Bulk modulus, estimated Vickers hardness and elastic constant C13, calculated with SevenNet-0 in SevenNet 0.13.0, for 11 crystals of space group P3m1. Values are below.

| crystal | bulk modulus (GPa) | estimated Vickers hardness (GPa) | C13 (GPa) |
|---|---|---|---|
| AlGa2Sb3 | 44 | 2.5 | 31.1 |
| AlIn2As3 | 50 | 3.2 | 31.7 |
| GaIn2As2P | 50 | 3.3 | 32.1 |
| Al6Sb5As | 52 | 2.9 | 36.8 |
| AlGa2SbAs2 | 53 | 3.4 | 34.0 |
| Si7Ge3Sn2 | 64 | 4.0 | 41.9 |
| AlGaInP3 | 71 | 4.4 | 47.7 |
| Al4As3P | 74 | 5.3 | 44.2 |
| AlGa2P3 | 75 | 4.3 | 51.5 |
| Al3AsP2 | 83 | 5.3 | 53.8 |
| Al2GaN3 | 195 | 14.6 | 95.5 |

Largest value of bulk modulus is for Al2GaN3 (195 GPa). Smallest is for AlGa2Sb3 (44 GPa). Most crystals here follow one pattern. The higher the bulk modulus, the higher the elastic constant C13. A few break it. Not all pairs follow. For AlGa2SbAs2, bulk modulus is 53 GPa and elastic constant C13 is 34.0 GPa. For Al6Sb5As, bulk modulus is 52 GPa and elastic constant C13 is 36.8 GPa. So the higher bulk modulus comes with the lower elastic constant C13 here.